### Distance to the site's neighbours and maximum gap near the Fermi level of point defects in crystals that contain calcium

This entry holds the distance to the site's neighbours and maximum gap near the Fermi level of 18 point defects in crystals that contain calcium, as calculated with PBE in the unnamed code.

```
crystal       crystal structure                                                             defect  mean distance to neighbours (Å)  max. gap near the Fermi level (eV)
RbCa2AsSe                 I-4m2                                         Br-doped, cell of 25 atoms                             2.90                                 0.2
BaCa3Zn2N4                 Amm2                                          O-doped, cell of 30 atoms                             1.87                                 0.2
Ca2CdHgS4                  P3m1                                         Cl-doped, cell of 32 atoms                             2.91                                 0.6
CaHgGeSe3                   P-6                                         Ga-doped, cell of 36 atoms                             2.34                                 0.6
Ca2Be4As3P                   Cm                                         Se-doped, cell of 50 atoms                             2.42                                 0.7
Ca2SnO4                    Pbam                                         Bi-doped, cell of 28 atoms                             2.27                                 1.4
Ca4P2O                   I4/mmm                                         Cl-doped, cell of 35 atoms                             2.54                                 1.4
CaSb2O6                   P-31m                                                            2.08% N                             2.09                                 1.5
CaMnF4                   I4/mcm                                         In-doped, cell of 24 atoms                             2.46                                 1.5
CaTe                  rock salt                                          S-doped, cell of 32 atoms                             3.02                                 1.6
BaSrCa2N2Cl2                R3m                                         Se-doped, cell of 32 atoms                             3.01                                 1.9
SrCaTi2O6                 I-42m                                         Ba-doped, cell of 40 atoms                             2.81                                 2.1
Ca2NbBiO6                  Amm2                                          W-doped, cell of 40 atoms                             1.83                                 2.3
SrCa2F6                  I4/mmm                                                             10% In                             2.47                                 3.6
CaO                      I4/mmm  Na-doped, +3% biaxial strain in the (001) plane, cell of 32 atoms                             2.55                                 3.7
KCaCO3F                   P-6m2                                         Ba-doped, cell of 28 atoms                             2.78                                 4.1
CsCaCl3                    Cmmm                   16.7% Y, −1.5% biaxial strain in the (110) plane                             2.70                                 5.1
CaClF                  P6_3/mmc                                         Sc-doped, cell of 24 atoms                             2.14                                 5.1
```

The distance to the site's neighbours hardly separates In-doped CaMnF4 (2.46 Å) from SrCa2F6 with 10% In (2.47 Å), while the maximum gap near the Fermi level does: 1.5 eV compared with 3.6 eV. Sorting by distance to the site's neighbours does not bring the maximum gaps near the Fermi level into any recognisable order. The mean maximum gap near the Fermi level is 4.0 eV for the 3 crystals that contain chlorine and 1.7 eV for the rest.